### Results for crystals that contain hydrogen: minimum optical phonon frequency, static permittivity, volume per atom and maximum zone-centre phonon frequency without LO shift

For 13 crystals that contain hydrogen, the minimum optical phonon frequency, static permittivity, volume per atom and maximum zone-centre phonon frequency without LO shift were calculated with PBE using Quantum ESPRESSO 7.5, and the table gives the results.

| crystal | min. optical phonon at Γ (cm⁻¹) | static relative permittivity | volume per atom (Å³) | max. phonon at Γ, no LO shift (cm⁻¹) |
|---|---|---|---|---|
| BaH2 (fluorite) | 512.86 | 11.06 | 21.25 | 742 |
| Li2PdH4 (I4/mmm) | 206.46 | 9.83 | 9.47 | 1887 |
| LiHF2 (R-3m) | 148.81 | 8.53 | 8.87 | 1766 |
| NaHF2 (R-3m) | 146.54 | 4.69 | 12.59 | 1706 |
| CaHCl (P4/nmm) | 105.80 | 8.42 | 18.12 | 1054 |
| K2PtH6 (Fm-3m) | 102.83 | 5.84 | 15.26 | 2080 |
| BaHCl (P4/nmm) | 74.60 | 9.71 | 23.76 | 860 |
| SrH2 (Pnma) | 74.33 | 10.91 | 14.92 | 1036 |
| RbKH2 (P4/mmm) | 69.90 | 9.59 | 25.49 | 626 |
| InHF2 (P4/mmm) | 50.85 | 23.23 | 16.78 | 1734 |
| MgH4Cl2O2 (C2/m) | 49.92 | 5.38 | 13.66 | 3492 |
| CsLiH4SO5 (Cm) | 39.53 | 6.69 | 13.34 | 3366 |
| NaH2N (Fddd) | -29.76 | 4.97 | 12.82 | 3421 |

MgH4Cl2O2 has the highest maximum zone-centre phonon frequency without LO shift, 3492 cm⁻¹, while RbKH2 has the lowest, 626 cm⁻¹. Crystals with a larger volume per atom mostly have a lower maximum zone-centre phonon frequency without LO shift. The tendency fails for MgH4Cl2O2 and LiHF2. Although MgH4Cl2O2 has the larger volume per atom, 13.66 Å³ against 8.87 Å³, its maximum zone-centre phonon frequency without LO shift of 3492 cm⁻¹ is higher than the 1766 cm⁻¹ of LiHF2.

Any negative phonon frequency listed here is an imaginary frequency, so the structure is not stable in this form.